**Calculated change in volume per atom and distance to the site's neighbours of point defects in crystals that contain nickel**

For 7 point defects in crystals that contain nickel, the table gives the change in volume per atom and distance to the site's neighbours, all calculated in SevenNet 0.13.0 at the SevenNet-0 level.

| crystal | crystal structure | defect | change in volume (%) | mean distance to neighbours (Å) |
|---|---|---|---|---|
| AlNiF5 | Immm | Ge-doped, cell of 28 atoms | 3.55 | 1.816 |
| Co2NiS4 | spinel | 12.5% As | 1.53 | 2.394 |
| YNi5 | P6/mmm | 3.33% Fe | 0.46 | 2.429 |
| FeNi | C2 | 8.33% Co | -0.38 | 2.501 |
| Ti3Ni4 | R-3 | 6.25% Pt | 1.43 | 2.595 |
| LaNiO3 | R-3c | Sr-doped, cell of 40 atoms | -0.39 | 2.704 |
| NiS2 | Pa-3 | 25% Sn | 10.06 | 2.759 |

Sorting by distance to the site's neighbours doesn't bring the change in volume per atom into any clear order here.